**Table: electron affinity, minimum direct gap and mean nearest-neighbour distance of films with (110) faces**

We look at 14 films with (110) faces. Their electron affinity, minimum direct gap and mean nearest-neighbour distance were calculated with r2SCAN. The code was the unnamed code.

<table>
<tr><th>crystal</th><th>crystal structure</th><th>film</th><th>electron affinity (eV)</th><th>minimum direct gap (eV)</th><th>mean nearest-neighbour distance (Å)</th></tr>
<tr><td>BaSe(110)</td><td>rock salt</td><td>9.3 Å</td><td>1.774</td><td>2.484</td><td>3.17</td></tr>
<tr><td>ScN(110)</td><td>zinc blende</td><td>10.3 Å</td><td>1.834</td><td>2.193</td><td>2.06</td></tr>
<tr><td>Mg2V2O7(110)</td><td>C2/m</td><td>10.1 Å</td><td>4.602</td><td>3.243</td><td>1.76</td></tr>
<tr><td>Sr2ZnAsP(110)</td><td>Cmc2_1</td><td>12.2 Å</td><td>1.715</td><td>1.018</td><td>2.63</td></tr>
<tr><td>Bi2SeO6(110)</td><td>Ccce</td><td>5.3 Å</td><td>3.052</td><td>3.560</td><td>1.86</td></tr>
<tr><td>Ga2GeTe(110)</td><td>I-42d</td><td>12.6 Å</td><td>3.989</td><td>1.022</td><td>2.50</td></tr>
<tr><td>Ba2YNbO6(110)</td><td>Fm-3m</td><td>9.0 Å</td><td>2.760</td><td>2.738</td><td>2.15</td></tr>
<tr><td>SnSeS(110)</td><td>Imma</td><td>8.0 Å</td><td>5.050</td><td>1.001</td><td>2.56</td></tr>
<tr><td>SiO2(110)</td><td>C222_1</td><td>13.0 Å</td><td>4.185</td><td>2.417</td><td>1.58</td></tr>
<tr><td>GaAlAs2(110)</td><td>I-42d</td><td>14.0 Å</td><td>4.236</td><td>1.664</td><td>2.44</td></tr>
<tr><td>SiS2(110)</td><td>I-42d</td><td>11.7 Å</td><td>4.210</td><td>2.856</td><td>2.09</td></tr>
<tr><td>GaInP2(110)</td><td>Pmn2_1</td><td>10.7 Å</td><td>3.223</td><td>1.676</td><td>2.40</td></tr>
<tr><td>La2SeNF(110)</td><td>C2/m</td><td>11.4 Å</td><td>2.316</td><td>2.409</td><td>2.46</td></tr>
<tr><td>LaTaO4(110)</td><td>Cmc2_1</td><td>3.8 Å</td><td>1.393</td><td>4.798</td><td>1.96</td></tr>
</table>

BaSe(110) has the largest mean nearest-neighbour distance, at 3.17 Å. SiO2(110) has the smallest, at 1.58 Å. There is a tendency here. A larger minimum direct gap mostly means a smaller mean nearest-neighbour distance. The tendency does not hold for BaSe(110) and GaAlAs2(110). The minimum direct gap is 2.484 eV for BaSe(110) and 1.664 eV for GaAlAs2(110). The mean nearest-neighbour distance is 3.17 Å for BaSe(110) and 2.44 Å for GaAlAs2(110), so larger for BaSe(110). SiO2(110) and La2SeNF(110) have nearly the same minimum direct gap: 2.417 eV and 2.409 eV. Their mean nearest-neighbour distance differs clearly: 1.58 Å against 2.46 Å.